## Computed static permittivity and density across crystals that contain nitrogen

The following values of static permittivity and density were calculated for 8 crystals that contain nitrogen with LDA, using VASP 6.6.1.

| crystal | structure | static relative permittivity | density (g/cm³) |
|---|---|---|---|
| GaAlN2 | P-4m2 | 9.01 | 4.845 |
| Mg2SiSnN4 | I-4 | 9.12 | 4.373 |
| AlGa2N3 | P3m1 | 9.30 | 5.330 |
| P3N5 | Imm2 | 10.37 | 3.717 |
| Zr2SN2 | P6_3/mmc | 21.75 | 5.756 |
| Th2SeN2 | I4/mmm | 38.67 | 9.732 |
| Sc2InN3 | P-3m1 | 43.28 | 6.005 |
| ScGaN2 | R-3m | 43.38 | 5.897 |

The static permittivity ranges from 9.01 for GaAlN2 to 43.38 for ScGaN2. Crystals with a higher density tend to have a higher static permittivity. The tendency does not hold for GaAlN2 and P3N5. The density of GaAlN2 is higher, 4.845 g/cm³ against 3.717 g/cm³, but its static permittivity, 9.01, is lower than that of P3N5, 10.37.